### Crystals that contain barium, band gaps

Table of band gaps for 7 crystals that contain barium. The calculations were done in the unnamed code with r2SCANh. Structures come from an earlier relaxation with PBE. The mean atomic mass is not a calculated result. It follows directly from the formula.

```
crystal	structure	mean atomic mass (u)	band gap (eV)
Ba3HfTi2O9	P4mm	55	2.97
Ba2ZrTiO6	P4/mmm	51	3.45
BaCaTi2O6	P4/mmm	37	2.98
Ba2TiSnO6	Pmm2	54	3.19
BaSrCa2Ti4O12	I4/mmm	34	3.01
BaSr2MgGe2O8	P-3m1	44	5.32
BaCaZr2O6	P4/mmm	46	4.61
```

Mean atomic mass and band gap look unrelated in this set, at least as far as we can tell from the table. The band gap of BaSr2MgGe2O8 is largest in the table at 5.32 eV, while that of Ba3HfTi2O9 is smallest at 2.97 eV.